# Table of change in volume per atom and distance to the site's neighbours for a set of point defects in crystals that contain oxygen

This report covers 15 point defects in crystals that contain oxygen. Their change in volume per atom and distance to the site's neighbours were obtained from r2SCAN calculations carried out in GPAW and are given in the following table.

| crystal | crystal structure | defect | change in volume (%) | mean distance to neighbours (Å) |
|---|---|---|---|---|
| RuWO4 | Cmmm | 25% P | 24.474 | 2.3466 |
| Y3TiO6 | P-62m | 16.7% P | 10.929 | 2.2684 |
| TiVO3 | R3c | 25% Pb | 5.818 | 2.4976 |
| SrO | rock salt | Br-doped, cell of 32 atoms | 4.271 | 2.8550 |
| KSnO3 | P4mm | 25% Pb | 2.445 | 2.1108 |
| CdO | rock salt | 25% In | 2.400 | 2.3718 |
| ZrSO | P4/nmm | As-doped, cell of 24 atoms | 1.146 | 2.9539 |
| Sr2ZrRuO6 | I4/m | 16.7% N | 1.093 | 2.0278 |
| HfO2 | P2_1/c | F-doped, cell of 24 atoms | 1.081 | 2.2926 |
| Al6O | R-3m | F-doped, cell of 28 atoms | 1.015 | 1.9642 |
| NaNO2 | Imm2 | 25% C | 0.991 | 1.2386 |
| Ir3RuO8 | C2/m | 12.5% N | 0.032 | 1.9211 |
| BaMoO3 | cubic perovskite | 16.7% N | -0.096 | 1.9215 |
| ZnO | rock salt | 25% N | -0.433 | 2.1314 |
| InCu7O4 | C2/m | 25% N | -3.979 | 1.8228 |

At the upper end of the range, As-doped ZrSO reaches a distance to the site's neighbours of 2.9539 Å. At the lower end stands NaNO2 with 25% C, with 1.2386 Å. Crystals with a larger distance to the site's neighbours tend to have a larger change in volume per atom as well, although the relation is not strict. One departure from the trend concerns As-doped ZrSO and Y3TiO6 with 16.7% P. With a distance to the site's neighbours of 2.9539 Å, As-doped ZrSO lies above Y3TiO6 with 16.7% P at 2.2684 Å, but its change in volume per atom, 1.146 %, is smaller than that of Y3TiO6 with 16.7% P, 10.929 %. An almost identical distance to the site's neighbours, 2.3466 Å for RuWO4 with 25% P and 2.3718 Å for CdO with 25% In, does not lead to a similar change in volume per atom. The values are 24.474 % and 2.400 %.